## Band gap and volume per atom of crystals of space group C2/m

For 15 crystals of space group C2/m, the band gap and volume per atom were calculated with PBEsol using VASP 6.6.1. The results are given in the table.

| crystal | band gap (eV) | volume per atom (Å³) |
|---|---|---|
| Cs2TeSe4 | 0.83 | 34.50 |
| Pb7Te2S5 | 0.23 | 27.77 |
| Ge5Sn2Te7 | 0.00 | 27.26 |
| SiGeSn | 0.00 | 25.25 |
| Mn3Se2S | 0.36 | 17.66 |
| In2WMoAs2 | 0.00 | 17.55 |
| AgAu6 | 0.00 | 16.93 |
| AlCuAg | 0.00 | 14.46 |
| LaYSi2O7 | 4.69 | 13.62 |
| Ta4Co7Cu | 0.00 | 12.31 |
| Mg5Sn2O7 | 1.05 | 12.30 |
| Zr4Ti3N7 | 0.00 | 10.78 |
| Ga2InN3 | 0.18 | 10.59 |
| MgTiO3 | 2.78 | 10.41 |
| ZrRuN2 | 0.33 | 10.38 |

The 3 crystals that contain oxygen have a mean band gap of 2.84 eV, compared with 0.16 eV for the others. Within this table, the volume per atom cannot be inferred from the band gap. The two show no clear trend.

Band gaps calculated with PBEsol are usually smaller than measured values.